Maximum zone-centre phonon frequency without LO shift and estimated Vickers hardness for a set of crystals of three elements

This section collects maximum zone-centre phonon frequency without LO shift and estimated Vickers hardness for 8 crystals of three elements. The values are results of PBEsol calculations carried out with VASP. Unlike the other columns, the mean atomic mass is taken from the formula and not from the calculations.

```
crystal,structure,mean atomic mass (u),"max. phonon at Γ, no LO shift (cm⁻¹)",estimated Vickers hardness (GPa)
Si4SnC5,I-4,29,815.70,24
Ga4SbP3,P-43m,62,335.53,7
GaAlP2,Pmn2_1,40,441.55,7
B2PN,I-42d,17,924.00,34
Ga2InSb3,C222,103,209.35,4
GeSn2N4,P2_1/m,52,831.98,6
B2SbAs,P3m1,55,670.74,15
Ga4As3P,Pmm2,67,347.64,7
```

The estimated Vickers hardness and the mean atomic mass tend to move in opposite directions: a higher estimated Vickers hardness usually comes with a lower mean atomic mass. Not every pair follows the rule. For Ga4SbP3 the estimated Vickers hardness is 7 GPa and for GeSn2N4 it is 6 GPa, yet the mean atomic mass of Ga4SbP3 (62 u) is higher than that of GeSn2N4 (52 u). The same kind of deviation is seen between B2SbAs and GaAlP2. The estimated Vickers hardness of B2SbAs is higher than that of GaAlP2 (15 GPa and 7 GPa), and yet the mean atomic mass of B2SbAs is higher, at 55 u against 40 u. At the upper end of the estimated Vickers hardness column stands B2PN with 34 GPa. At the lower end stands Ga2InSb3 with 4 GPa.